On the elastic constant C12, formation energy, elastic constant C33 and elastic constant C44 of crystals of space group R-3m that contain molybdenum

Below are elastic constant C12, formation energy, elastic constant C33 and elastic constant C44 of 8 crystals of space group R-3m that contain molybdenum, all computed with PET-OMat-S using UPET 0.3.1.

| crystal | C12 (GPa) | formation energy (eV/atom) | C33 (GPa) | C44 (GPa) |
|---|---|---|---|---|
| Hf3Mo2N5 | 262 | −1.19 | 445.7 | 190.37 |
| Zr3Mo2N5 | 223 | −1.17 | 418.0 | 178.77 |
| Ti3Mo2N5 | 194 | −1.15 | 407.3 | 156.94 |
| VMoN2 | 193 | −0.60 | 352.4 | 142.44 |
| ZrTaW2Mo4 | 169 | −0.08 | 319.3 | 95.46 |
| NiMoGe4 | 107 | 0.07 | 182.6 | 56.03 |
| NiMo | 233 | 0.19 | 363.2 | 68.50 |
| RuMoN2 | 330 | 0.27 | 431.8 | 138.34 |

The formation energy spans from −1.19 eV/atom for Hf3Mo2N5 to 0.27 eV/atom for RuMoN2. A higher elastic constant C44 mostly goes with a lower formation energy. An exception: RuMoN2 has the higher elastic constant C44 (138.34 GPa against 56.03 GPa for NiMoGe4) but a higher formation energy (0.27 eV/atom against 0.07 eV/atom). Mean formation energy: −0.77 eV/atom for the 5 crystals that contain nitrogen, 0.06 eV/atom for the others. The series Ti3Mo2N5 −1.15 eV/atom, Zr3Mo2N5 −1.17 eV/atom, Hf3Mo2N5 −1.19 eV/atom shows a formation energy that falls at every step down the group.